A survey of shear modulus and maximum zone-centre phonon frequency without LO shift in crystals of space group C2/m

For 6 crystals of space group C2/m, we collect here the shear modulus and maximum zone-centre phonon frequency without LO shift as calculated with PET-OMat-S using UPET. The mean atomic mass is not a calculated result but follows directly from the chemical formula.

\begin{tabular}{lrrr}
\hline
crystal & shear modulus (GPa) & mean atomic mass (u) & max. phonon at Γ, no LO shift (cm⁻¹) \\
\hline
Ga2Pt3Sb2 & 28.2 & 138 & 192.87 \\
Zr4V4ReW3 & 49.6 & 109 & 316.19 \\
Cu5AuSn6 & 27.6 & 102 & 205.36 \\
GeSn & 17.5 & 96 & 164.95 \\
SrScGa8 & 20.5 & 69 & 236.66 \\
Sc7GaN8 & 133.4 & 31 & 633.06 \\
\hline
\end{tabular}

- The maximum zone-centre phonon frequency without LO shift and the shear modulus tend to rise together, with a higher maximum zone-centre phonon frequency without LO shift generally accompanied by a higher shear modulus.
- Not every crystal follows this pattern. Compare SrScGa8 and Ga2Pt3Sb2, whose maximum zone-centre phonon frequency without LO shift values are 236.66 cm⁻¹ and 192.87 cm⁻¹, respectively. Although the maximum zone-centre phonon frequency without LO shift of SrScGa8 is higher, its shear modulus (20.5 GPa) is lower than that of Ga2Pt3Sb2 (28.2 GPa).
- At one end of the range sits Sc7GaN8, with a shear modulus of 133.4 GPa. At the other end is GeSn, with 17.5 GPa.